## A table of point defects in crystals that contain niobium with their density of states near the Fermi level and defect formation energy

The table covers 12 point defects in crystals that contain niobium. Its columns give the density of states near the Fermi level and defect formation energy, computed with r2SCAN in GPAW.

```
crystal      crystal structure                                      defect  DOS within 0.4 eV of the Fermi level (states/eV per atom)  defect formation energy (eV)
TaNbMo2C2                 P3m1  Mo vacancy (site 2 of 2), cell of 23 atoms                                                      0.412                         4.019
Nb4AsP3                   Pmm2   P vacancy (site 3 of 3), cell of 31 atoms                                                      0.341                         4.408
Ti2Ta2NbVC6               Amm2   C vacancy (site 2 of 6), cell of 23 atoms                                                      0.352                         0.307
HfTaNbC3                  P3m1         Ta-on-Hf antisite, cell of 24 atoms                                                      0.296                         0.949
NbSi2C3                   P3m1  Si vacancy (site 2 of 2), cell of 23 atoms                                                      0.240                         4.957
NbW2Si5Ge                   Cm  Si vacancy (site 5 of 5), cell of 26 atoms                                                      0.331                         2.911
Nb6AlGa                   Pm-3                Al vacancy, cell of 31 atoms                                                      1.194                         4.089
Nb3Ga2                  P4/mbm  Nb vacancy (6-fold site), cell of 29 atoms                                                      0.493                         2.693
NbWC2                    P-6m2                Nb vacancy, cell of 31 atoms                                                      0.214                         3.913
NbWSi4                    Cmmm          Nb-on-W antisite, cell of 36 atoms                                                      0.249                        -0.320
Nb3Te4                  P6_3/m         Te-on-Nb antisite, cell of 28 atoms                                                      0.367                         3.614
Hf2NbC3                 I4/mmm         Nb-on-Hf antisite, cell of 30 atoms                                                      0.243                         0.828
```

These crystals show no clear relation between defect formation energy and density of states near the Fermi level. Of all the crystals here, the Al vacancy in Nb6AlGa has the highest density of states near the Fermi level: 1.194 states/eV per atom. At the other end sits the Nb vacancy in NbWC2, with 0.214 states/eV per atom.

The defects are neutral. Their energies are for atoms exchanged with the pure elements.